## Computed values of maximum atomic spin moment and density of states near the Fermi level for manganese-doped crystals that contain nitrogen

Calculations with PBE in Quantum ESPRESSO gave the maximum atomic spin moment and density of states near the Fermi level of 6 manganese-doped crystals that contain nitrogen, which are collected in this table.

| crystal | crystal structure | defect | max. spin moment of an atom (μB) | DOS within 0.4 eV of the Fermi level (states/eV per atom) |
|---|---|---|---|---|
| MoN | P6_3/mmc | Mn-doped, cell of 32 atoms | 2.9 | 0.44 |
| Nb4VC2N3 | P-6m2 | Mn-doped, cell of 40 atoms | 0.7 | 0.43 |
| Ti2CN | R-3m | Mn-doped, cell of 28 atoms | 1.6 | 0.35 |
| TaN | P6_3/mmc | Mn-doped, cell of 32 atoms | 2.6 | 0.29 |
| TiSiN2 | R-3m | Mn-doped, cell of 28 atoms | 3.3 | 0.25 |
| InN | rock salt | Mn-doped, cell of 32 atoms | 3.6 | 0.10 |

Crystals with a larger maximum atomic spin moment mostly had a lower density of states near the Fermi level. The tendency did not hold for Mn-doped MoN and Mn-doped Ti2CN. Mn-doped MoN had a maximum atomic spin moment of 2.9 μB and a density of states near the Fermi level of 0.44 states/eV per atom, while Mn-doped Ti2CN had 1.6 μB and 0.35 states/eV per atom, so the larger maximum atomic spin moment came with the higher density of states near the Fermi level. No crystal in the table had a density of states near the Fermi level above that of Mn-doped MoN, which was 0.44 states/eV per atom, or below that of Mn-doped InN, which was 0.10 states/eV per atom.